## Computed volume per atom and net spin moment per atom of selected crystals of space group P6_3mc

We calculated the volume per atom and net spin moment per atom of 12 crystals of space group P6_3mc with PBEsol, using VASP. The results are summarized in the table. Mean atomic masses are derived from the formulas and are not outputs of the calculations.

```
crystal  volume per atom (Å³)  mean atomic mass (u)  net moment per atom (μB)
TiSn                    23.33                  83.3                     0.403
CeCuSn                  21.97                 107.5                     0.295
NdCuSn                  22.42                 108.8                     1.070
CeHgSn                  25.09                 153.1                     0.338
CdCu2O3                 12.64                  47.9                     0.141
Hf2MoC3                 14.29                  81.5                     0.038
LiFeSe2                 16.24                  55.2                     0.250
NdAgSn                  24.55                 123.6                     1.083
CeAuSn                  23.94                 151.9                     0.330
CeAgSn                  24.09                 122.2                     0.329
SmAuSn                  23.99                 155.3                     1.862
NdAuSn                  24.17                 153.3                     1.084
```

Crystals with a larger net spin moment per atom tend to have a higher mean atomic mass as well. The trend does not hold for TiSn and CeAgSn. Although TiSn has a larger net spin moment per atom (0.403 μB versus 0.329 μB), its mean atomic mass is lower, at 83.3 u compared with 122.2 u.

A further case is NdCuSn compared with CeAuSn. Although NdCuSn has the larger net spin moment per atom (1.070 μB versus 0.330 μB), its mean atomic mass is lower, at 108.8 u versus 151.9 u. The largest net spin moment per atom in the table belongs to SmAuSn, at 1.862 μB, and the smallest to Hf2MoC3, at 0.038 μB.